Here are calculated volumes per atom for 12 crystals of space group P3m1. The calculations were done with PBEsol in GPAW 26.7.0. The mean atomic mass needs no calculation and follows directly from each formula.

| crystal | mean atomic mass (u) | volume per atom (Å³) |
|---|---|---|
| Ge2Sn9C | 102 | 29.7 |
| Si7Ge | 34 | 20.4 |
| Si5Ge7 | 54 | 21.7 |
| GaAgTe2 | 108 | 30.3 |
| ZnCdHg2S4 | 88 | 23.7 |
| SiSn2C | 69 | 19.2 |
| CuPdSn2 | 102 | 19.0 |
| Ge3Sn5C4 | 72 | 18.8 |
| TaAl | 104 | 17.1 |
| Si3Ge2C | 40 | 17.5 |
| Mg2Zn4Te3S3 | 66 | 24.7 |
| SnPb3C4 | 99 | 17.5 |

In this set, volume per atom and mean atomic mass do not seem to be related in any clear way. Volume per atom ranges from 17.1 Å³ for TaAl up to 30.3 Å³ for GaAgTe2.